Calculations with PW91 in GPAW gave work function and density of states near the Fermi level for 15 films with (001) faces, as tabulated below. Structural relaxation was done separately, with PBEsol, before these runs.

| crystal | crystal structure | film | work function (eV) | DOS within 0.2 eV of the Fermi level (states/eV per atom) |
|---|---|---|---|---|
| K(001) | – | 8 Å, K at the surface | 2.142 | 0.8 |
| Li9Al4(001) | P-1 | 15.4 Å | 2.718 | 0.3 |
| Y2Al3AsP(001) | – | 14 Å, P at the surface | 3.497 | 0.3 |
| TiNiSi2(001) | – | 10 Å, Ti at the surface | 3.609 | 0.7 |
| Y2Al3As2(001) | – | 14 Å, As at the surface | 3.625 | 0.3 |
| TiSi2(001) | Fddd | 8.5 Å | 3.730 | 0.7 |
| Y2Al3BiAs(001) | – | 14 Å, Bi at the surface | 3.824 | 0.4 |
| Pb(001) | fcc | 9.8 Å | 4.051 | 0.4 |
| AlIn2As3(001) | – | 8 Å, In at the surface | 4.322 | 0.4 |
| MoAs(001) | Pnma | 9.6 Å | 4.632 | 0.9 |
| PtSi(001) | Pnma | 5.9 Å | 4.744 | 0.5 |
| AlGa2As3(001) | – | 8 Å, Ga at the surface | 4.783 | 0.4 |
| AlAs(001) | – | 8 Å, Al at the surface | 4.795 | 0.5 |
| AlB2As3(001) | – | 8 Å, B at the surface | 5.420 | 0.5 |
| MnO2(001) | rutile | 7.1 Å | 5.634 | 0.5 |

MnO2(001) has the largest work function, 5.634 eV, and K(001) the smallest, 2.142 eV. Knowing density of states near the Fermi level gives no clear indication of work function for these crystals.